# Table of energy above the bulk, band gap and mean nearest-neighbour distance for sheets that contain magnesium

Calculations with PBE+D3(BJ) in VASP 6.6.1 yield the energy above the bulk, band gap and mean nearest-neighbour distance of 12 sheets that contain magnesium, which the table collects.

| crystal | form | energy above the bulk (J/m²) | band gap (eV) | mean nearest-neighbour distance (Å) |
|---|---|---|---|---|
| Mg2Br3Cl | 2 layers | 0.2 | 4.759 | 2.6025 |
| MgZnAsCl | 3 layers | 0.4 | 0.000 | 2.4642 |
| MgAlGaS4 | single layer | 0.9 | 0.000 | 2.3248 |
| Mg2SiSe6S | 3 layers | 0.4 | 0.000 | 2.3319 |
| MgAl2S4 | single layer | 0.3 | 2.145 | 2.2599 |
| MgSe3N | 2 layers | 0.5 | 0.000 | 2.0479 |
| CaMgCl4 | 2 layers | 0.2 | 5.325 | 2.5533 |
| MgPbO2 | 2 layers | 0.4 | 2.211 | 2.0977 |
| MgCd2Cl6 | 3 layers | 0.2 | 3.865 | 2.5492 |
| MgSnI2O2 | 2 layers | 0.4 | 0.000 | 2.3591 |
| MgZnI4 | 2 layers | 0.2 | 1.993 | 2.8667 |
| MgCuBr3Cl | 2 layers | 0.2 | 0.000 | 2.4901 |

With 2.8667 Å, MgZnI4 has the largest mean nearest-neighbour distance of all, while the mean nearest-neighbour distance of MgSe3N, 2.0479 Å, is the smallest in the table. As a tendency, the energy above the bulk is lower in those crystals whose mean nearest-neighbour distance is larger. The tendency does not hold for MgZnAsCl and MgAl2S4. Although MgZnAsCl has a larger mean nearest-neighbour distance (2.4642 Å, compared with 2.2599 Å), its energy above the bulk is higher: 0.4 J/m² against 0.3 J/m². MgAlGaS4 and Mg2SiSe6S have nearly the same mean nearest-neighbour distance, 2.3248 Å and 2.3319 Å, but clearly different energy above the bulk: 0.9 J/m² against 0.4 J/m².